### Density and mean nearest-neighbour distance for a set of crystals of space group P2_1/c

For 10 crystals of space group P2_1/c, the density and mean nearest-neighbour distance were calculated with the unnamed code at the r2SCAN+D3(BJ)-ATM level and are given in the table.

| crystal | density (g/cm³) | mean nearest-neighbour distance (Å) |
|---|---|---|
| C5F4 | 2.07 | 1.3393 |
| C5Cl4 | 2.04 | 1.5359 |
| H2SeC4N | 2.39 | 1.2817 |
| TaIrO4 | 11.84 | 2.0085 |
| HfTiO4 | 7.05 | 1.9712 |
| H2C3S2 | 1.77 | 1.3067 |
| HC2 | 1.45 | 1.1947 |
| H3C4S | 1.49 | 1.1970 |
| H3C8NOF2 | 1.83 | 1.2209 |
| C5Br4 | 3.25 | 1.6107 |

Crystals with a higher density mostly also have a larger mean nearest-neighbour distance. H2SeC4N has a higher density than C5Cl4 (2.39 g/cm³ against 2.04 g/cm³), but its mean nearest-neighbour distance is smaller (1.2817 Å against 1.5359 Å). TaIrO4 has the largest mean nearest-neighbour distance (2.0085 Å) and HC2 the smallest (1.1947 Å).